# Crystals of space group P4/mmm compared by volume per atom and density

For 14 crystals of space group P4/mmm, the table gives volume per atom and density. Everything in it was computed with PBE in VASP.

| crystal | volume per atom (Å³) | density (g/cm³) |
|---|---|---|
| Be4InN | 10.99 | 4.2 |
| YAl2N3 | 12.26 | 4.2 |
| AgB | 15.26 | 6.5 |
| Mg3O2 | 15.83 | 2.2 |
| NaW3 | 16.64 | 14.3 |
| KF | 17.31 | 2.8 |
| Cs2B4H | 18.12 | 4.1 |
| Al3Cl | 18.97 | 2.5 |
| Zn2BeTeS2 | 22.51 | 4.1 |
| Tl2Re | 24.11 | 13.7 |
| GeBiBr5 | 28.58 | 5.7 |
| Lu2Si3P | 32.99 | 3.9 |
| Y | 34.42 | 4.3 |
| Sn4Te | 38.17 | 5.2 |

The largest volume per atom here belongs to Sn4Te, at 38.17 Å³. The smallest volume per atom belongs to Be4InN, at 10.99 Å³. There's no clear trend linking the volume per atom to the density among these crystals. Keep in mind that density is just mean atomic mass over volume per atom. If you use u and Å³, a factor of 1.6605 turns the result into g/cm³.